Crystals of space group Pmma: density and minimum optical phonon frequency

We calculated the density and minimum optical phonon frequency of 6 crystals of space group Pmma with WC, using SIESTA. The table shows the results.

```
crystal  density (g/cm³)  min. optical phonon at Γ (cm⁻¹)
SnPb                7.01                            13.37
SiGe                3.86                            90.24
SiSn                4.49                            37.43
HfWO5               8.39                          −160.21
Pb2SO               8.92                          −130.91
Ca2SO               2.96                            44.24
```

Crystals with a higher density mostly have a lower minimum optical phonon frequency. An exception is SiGe, whose density of 3.86 g/cm³ is higher than that of Ca2SO (2.96 g/cm³), while its minimum optical phonon frequency, 90.24 cm⁻¹, is higher than that of Ca2SO, 44.24 cm⁻¹. Imaginary phonon frequencies are given as negative values in the table. Their presence indicates that this form of the structure is not stable.